### Work function and density of states near the Fermi level of films that contain cobalt

This table holds work function and density of states near the Fermi level for 9 films that contain cobalt, all calculated in SIESTA at the RPBE level. Geometry came from a prior PBE relaxation.

```
crystal        crystal structure    film  work function (eV)  DOS within 0.2 eV of the Fermi level (states/eV per atom)
CoMo2S4(100)                C2/m   5.6 Å                 3.3                                                       0.91
TiCo2Hg(110)             Heusler   4.3 Å                 3.4                                                       1.11
CoAuSe4(010)              P2_1/c  12.0 Å                 4.9                                                       0.56
CoGe(110)                   C2/m  10.7 Å                 4.4                                                       0.79
Fe3Co2Ni(010)               Cmmm  11.7 Å                 4.2                                                       0.94
FeCo(010)                   Cmmm   8.1 Å                 4.5                                                       0.84
Al2Co(001)                  P2/m  19.0 Å                 4.1                                                       0.60
CoCu(10-10)                P-3m1   8.7 Å                 4.5                                                       0.69
CoAg(11-20)              WC type   5.4 Å                 3.8                                                       1.22
```

As a rule, the density of states near the Fermi level is lower in crystals whose work function is larger. FeCo(010) and Al2Co(001) go against this tendency. FeCo(010) has the larger work function (4.5 eV against 4.1 eV), yet its density of states near the Fermi level is higher: 0.84 states/eV per atom against 0.60 states/eV per atom. CoAg(11-20) is also an exception: it has the larger work function (3.8 eV against 3.3 eV for CoMo2S4(100)), yet its density of states near the Fermi level is higher, at 1.22 states/eV per atom against 0.91 states/eV per atom.